Calculated formation energy and density for crystals that contain bismuth

Listed are 14 crystals that contain bismuth with their formation energy and density, as calculated with PBE in SIESTA.

| crystal | formation energy (eV/atom) | density (g/cm³) |
|---|---|---|
| AuBi3 (P4/mmm) | 0.22 | 10.790 |
| InNi6SnBiSb (Pmm2) | 0.09 | 9.361 |
| V6BiSb (P-6m2) | 0.08 | 8.102 |
| Bi3Sb5 (Cm) | 0.01 | 7.425 |
| Ni6BiSb5 (R32) | -0.12 | 8.893 |
| Zn2BiBr (R-3m) | -0.13 | 7.027 |
| BiSbTe2Se (Pm) | -0.24 | 6.718 |
| NaBi (P4/mmm) | -0.32 | 6.525 |
| K3Bi (P6_3/mmc) | -0.36 | 3.120 |
| Cs3Bi (P6_3/mmc) | -0.45 | 4.640 |
| Ba3Mg2Bi3 (P-4m2) | -0.55 | 5.678 |
| KRu2BiO6 (P4/mmm) | -1.14 | 7.282 |
| TiRu2BiO6 (R3) | -1.41 | 7.607 |
| Mg2AgBiO4 (Pmc2_1) | -1.53 | 6.357 |

AuBi3 has the highest formation energy in the table, 0.22 eV/atom. The lowest formation energy, -1.53 eV/atom, belongs to Mg2AgBiO4. The density and the formation energy largely follow each other: a higher density usually comes with a higher formation energy.

TiRu2BiO6 departs from this. Its density is higher than that of NaBi (7.607 g/cm³ against 6.525 g/cm³), yet its formation energy is lower (-1.41 eV/atom against -0.32 eV/atom). Similar density does not mean similar formation energy: Bi3Sb5 and KRu2BiO6 have 7.425 g/cm³ and 7.282 g/cm³, but 0.01 eV/atom and -1.14 eV/atom.